# Calculated effective hole mass and mean nearest-neighbour distance of crystals that contain platinum

Calculations with rev-vdW-DF2 in Quantum ESPRESSO 7.5 gave the effective hole mass and mean nearest-neighbour distance of 8 crystals that contain platinum, which are listed here. The mean atomic mass is not a calculated result but follows from the formula.

```
crystal           mean atomic mass (u)  hole mass (mₑ)  mean nearest-neighbour distance (Å)
PtBrCl (Cc)                     103.48           1.709                               2.3733
PtSn3Se8 (C2/m)                  98.58           0.299                               2.6253
ZrPtSnSe6 (R3)                   97.65           0.406                               2.5848
PtSnSe2S2 (P2/m)                 89.31           0.370                               2.4845
PtS2 (P6_3mc)                    86.40           1.454                               2.4011
PtSnS4 (P3m1)                    73.67           1.071                               2.4931
PtSnS4 (P-3m1)                   73.67           1.220                               2.5006
PtSn2S6 (C2/m)                   69.43           0.528                               2.4816
```

Across the table, the mean nearest-neighbour distance generally falls as the effective hole mass rises. The tendency does not hold for PtSnS4 (P-3m1) and PtSnSe2S2. Although PtSnS4 (P-3m1) has the larger effective hole mass, 1.220 mₑ compared with 0.370 mₑ, its mean nearest-neighbour distance of 2.5006 Å is larger than the 2.4845 Å of PtSnSe2S2.

Averaged over the 3 crystals that contain selenium, the effective hole mass is 0.358 mₑ, against 1.196 mₑ for the rest. The effective hole mass ranges from 0.299 mₑ for PtSn3Se8 to 1.709 mₑ for PtBrCl.